## Gap between filled and empty levels and maximum atomic spin moment across a set of point defects in crystals that contain nitrogen

The table lists gap between filled and empty levels and maximum atomic spin moment for 8 point defects in crystals that contain nitrogen. All values were calculated with PBE in VASP 6.6.1. The structures used here come from a prior relaxation with PBEsol.

```
crystal  crystal structure                                                                defect  gap between filled and empty levels (eV)  max. spin moment of an atom (μB)
B3P2N               Cmc2_1                                             O-doped, cell of 48 atoms                                     0.197                             0.263
AlN               wurtzite   C-doped, +2.4% biaxial strain in the (0001) plane, cell of 48 atoms                                     0.491                             0.276
ScIn3N4              Pm-3m                                            Hg-doped, cell of 32 atoms                                     0.000                             0.097
BN                       –                                     Si-doped, sheet, cell of 32 atoms                                     0.809                             0.260
BC2N                P222_1  N vacancy, −0.8% biaxial strain in the (010) plane, cell of 63 atoms                                     0.379                             0.246
Sc3InN4             P4/mmm                            Sc vacancy (site 2 of 2), cell of 31 atoms                                     0.000                             0.143
Al2InN3               P3m1                             N vacancy (site 3 of 6), cell of 35 atoms                                     0.018                             0.153
ScAl3N4                 Pm                                                              6.25% Si                                     0.192                             0.200
```

Crystals with a larger maximum atomic spin moment mostly have a larger gap between filled and empty levels as well. Compare O-doped B3P2N with Si-doped BN. The maximum atomic spin moment is 0.263 μB for O-doped B3P2N and 0.260 μB for Si-doped BN, so it is larger for O-doped B3P2N. The gap between filled and empty levels is 0.197 eV for O-doped B3P2N and 0.809 eV for Si-doped BN, which is smaller for O-doped B3P2N. For O-doped B3P2N the maximum atomic spin moment is 0.263 μB, and for Si-doped BN it is 0.260 μB. These are close. The gap between filled and empty levels is 0.197 eV and 0.809 eV, which is a clear difference. Consider the 3 crystals that contain indium. Their gap between filled and empty levels averages 0.006 eV. The remaining crystals average 0.414 eV.